# Data set: band gaps of crystals that contain oxygen

We calculate the band gaps of 10 crystals that contain oxygen with SCAN, running VASP 6.6.1, and collect the results in this table. Before these calculations, we relax all crystal structures with r2SCAN. The mean atomic mass column needs only the formula of each crystal, not a calculation.

| crystal | structure | band gap (eV) | mean atomic mass (u) |
|---|---|---|---|
| Al2O3 | Pna2_1 | 5.95 | 20 |
| MgNbAl2O6 | R32 | 0.00 | 27 |
| LaTiAl2O6 | P4/mmm | 0.00 | 34 |
| TaNb2AsO10 | Pm | 0.60 | 43 |
| Sr2ZrRuO6 | I4/m | 0.00 | 46 |
| SrRuO3 | I4/mcm | 0.00 | 47 |
| TiWO4 | Pmmm | 0.00 | 49 |
| LuNbO4 | P2/c | 3.80 | 55 |
| HfO2 | P3_121 | 4.89 | 70 |
| Hf2N2O | P2_1/m | 1.58 | 80 |

The mean atomic mass varies without any clear dependence on the band gap.